### Results for crystals that contain potassium: maximum zone-centre phonon frequency without LO shift, band gap and volume per atom

The table lists maximum zone-centre phonon frequency without LO shift, band gap and volume per atom for 6 crystals that contain potassium, calculated with r2SCAN in VASP.

| crystal | max. phonon at Γ, no LO shift (cm⁻¹) | band gap (eV) | volume per atom (Å³) |
|---|---|---|---|
| KTlBr2 (P-3m1) | 129 | 3.7 | 36.75 |
| KVF3 (cubic perovskite) | 487 | 1.6 | 14.10 |
| KBiTe2 (R-3m) | 130 | 1.4 | 37.24 |
| K2GaInS4 (I-4) | 362 | 2.7 | 27.04 |
| K2BrCl (P4/mmm) | 148 | 5.4 | 33.70 |
| K2CaF4 (I4/mmm) | 483 | 6.7 | 18.46 |

KBiTe2 has the largest volume per atom, at 37.24 Å³. KVF3 has the smallest, at 14.10 Å³. Crystals with a higher maximum zone-centre phonon frequency without LO shift tend to have a smaller volume per atom. KBiTe2 and KTlBr2 do not follow this tendency. KBiTe2 has the higher maximum zone-centre phonon frequency without LO shift (130 cm⁻¹ against 129 cm⁻¹), but its volume per atom is larger (37.24 Å³ against 36.75 Å³).